**Crystals of space group Pm compared by density and effective electron mass**

Calculations with r2SCAN in the unnamed plane-wave code provide the density and effective electron mass of the 13 crystals of space group Pm shown in the table below.

\begin{tabular}{lrr}
\hline
crystal & density (g/cm³) & electron mass (mₑ) \\
\hline
CaCdBi4O12 & 7.639 & 0.555 \\
Bi4I3BrO4 & 7.371 & 0.710 \\
HfSiGe2O8 & 6.842 & 0.470 \\
Zr2HfSiO8 & 6.216 & 0.758 \\
Sc4GaInN6 & 5.498 & 0.467 \\
YSc4InN6 & 5.329 & 0.314 \\
Ga6SbAs2P3 & 4.843 & 0.091 \\
Ba4ClF7 & 4.821 & 0.524 \\
Ge2SiN4 & 4.671 & 0.330 \\
Mg2ZnCdTe4 & 4.661 & 0.173 \\
HfSi7C8 & 4.446 & 0.598 \\
Al3GaSbAs2P & 3.963 & 0.138 \\
Zr2As3PS12 & 2.815 & 0.866 \\
\hline
\end{tabular}

The density and the effective electron mass show no discernible correlation here.